Table of band gap and lattice parameter a for crystals of space group I-42m that contain sulfur

All values in the table below are results of calculations with PBE in CP2K. They give the band gap and lattice parameter a of 11 crystals of space group I-42m that contain sulfur.

| crystal | band gap (eV) | a (Å) |
|---|---|---|
| ScZn2CuS4 | 1.551 | 5.4386 |
| Cu2ZnSnS4 | 0.000 | 5.4804 |
| Li2ZnSnS4 | 1.683 | 5.4920 |
| FeCu2SnS4 | 0.000 | 5.5030 |
| TiCu2HgS4 | 0.278 | 5.5436 |
| Li2TiCu2S4 | 1.420 | 5.6985 |
| Li2Cu2SnS4 | 0.239 | 5.9385 |
| ZrHf2TiS8 | 0.664 | 6.1614 |
| Hf3SnS8 | 0.965 | 6.2068 |
| ZrHf3S8 | 1.096 | 6.2088 |
| Zr3HfS8 | 0.948 | 6.2523 |

For the crystals in the table, the lattice parameter a does not follow the band gap in any evident way.

It is common for PBE to give band gaps smaller than those measured.